## Computed band gaps for crystals of space group C2/m

The table reports band gaps for 8 crystals of space group C2/m. These values were not measured but calculated, with RPBE in VASP. The calculations were carried out on structures that had already been relaxed with PBEsol. The mean atomic mass is not a result of the calculations but follows directly from the chemical formula.

```
crystal,band gap (eV),mean atomic mass (u)
Sc5GaN6,0.36,31.55
Y6ScAlN8,0.25,44.84
Y6ScGaN8,0.38,47.51
Y6ScInN8,0.56,50.33
V2Co3Cu3,0.00,58.67
Ta3VC4,0.00,80.23
TiMo2SnSe8,0.00,82.52
Ti4CoIr7,0.00,133.00
```

- Across the table, a larger band gap mostly coincides with a lower mean atomic mass.
- An exception to this tendency is provided by Y6ScInN8 and Sc5GaN6: Y6ScInN8 has the larger band gap of the two (0.56 eV against 0.36 eV), yet its mean atomic mass (50.33 u) is higher than that of Sc5GaN6 (31.55 u).
- When the table is divided into the 4 crystals that contain scandium and the others, mean band gaps of 0.39 eV and 0.00 eV are found, respectively.